## Table of calculated surface energy and mean nearest-neighbour distance for films that contain arsenic

For 12 films that contain arsenic, the surface energy and mean nearest-neighbour distance were calculated with PET-MAD-S 1.6 using UPET. The results are collected in the following table.

```
crystal,crystal structure,film,surface energy (J/m²),mean nearest-neighbour distance (Å)
FeAsCl(010),Pmn2_1,22.9 Å,1.779,2.27
Ta2AsP(010),Imm2,10.2 Å,2.700,2.52
GaInSbAs(11-20),P3m1,4.3 Å,0.337,2.51
AlGa4InAs2P4(010),Cm,17.8 Å,0.833,2.38
SrAg4As2(10-11),R-3m,11.8 Å,1.025,2.68
Ca4As2O(100),I4/mmm,4.5 Å,0.809,2.56
PdAs2(001),Pa-3,6.1 Å,0.823,2.40
GaIn4As5(100),I-4,14.2 Å,0.918,2.59
Ga5As2P3(11-20),R3m,5.9 Å,0.826,2.36
Ga2In2As3P(010),Cm,10.3 Å,0.567,2.46
FeAsS(001),P2_1/c,5.2 Å,1.071,2.20
GaAlAs2(11-20),R3m,8.0 Å,0.769,2.43
```

Of the crystals in the table, Ta2AsP(010) has the highest surface energy at 2.700 J/m², and GaInSbAs(11-20) the lowest at 0.337 J/m². In this table, the surface energy shows no clear dependence on the mean nearest-neighbour distance.

Averaged over the 6 crystals that contain gallium, the surface energy is 0.708 J/m². For the others, the average is 1.368 J/m². With a mean nearest-neighbour distance of 2.52 Å, Ta2AsP(010) is close to GaInSbAs(11-20) (2.51 Å). Their surface energies, however, are clearly different: 2.700 J/m² for Ta2AsP(010) and 0.337 J/m² for GaInSbAs(11-20).